The volume per atom, lattice parameter b and density of crystals of space group Cmm2 from calculations

For 12 crystals of space group Cmm2, we compute the volume per atom, lattice parameter b and density with PET-OMat-S+D3(BJ), using UPET, and collect the results in the table below.

| crystal | volume per atom (Å³) | b (Å) | density (g/cm³) |
|---|---|---|---|
| InB7N8 | 9.564 | 12.594 | 3.28 |
| ScB7N8 | 8.917 | 11.832 | 2.71 |
| W2Se3O3 | 26.569 | 9.285 | 5.10 |
| MgCdB4H16 | 8.774 | 8.295 | 1.69 |
| Ga2In2SbP3 | 24.884 | 8.278 | 4.87 |
| AlGaIn2As2P2 | 24.090 | 8.178 | 4.64 |
| TaCu3Te2Se2 | 23.054 | 8.165 | 7.07 |
| In5CuSe4S4 | 25.800 | 8.123 | 4.97 |
| HfTi3N4Cl4 | 17.074 | 7.977 | 4.21 |
| ZrTi3N4Cl4 | 17.160 | 7.971 | 3.49 |
| Ti3SnN4Cl4 | 17.226 | 7.885 | 3.70 |
| TaCu3Se2S2 | 20.571 | 7.873 | 5.99 |

Of all the crystals here, W2Se3O3 shows the largest volume per atom, at 26.569 Å³, while MgCdB4H16 shows the smallest volume per atom, at 8.774 Å³. As a rule, the table shows a larger volume per atom for crystals whose density is higher.

Compared with In5CuSe4S4, TaCu3Te2Se2 goes against the trend. It has a higher density, 7.07 g/cm³ instead of 4.97 g/cm³, and still its volume per atom of 23.054 Å³ is smaller than the 25.800 Å³ of In5CuSe4S4. To get the density, I divide the mean atomic mass in u by the volume per atom in Å³ and multiply the result by 1.6605, which gives g/cm³.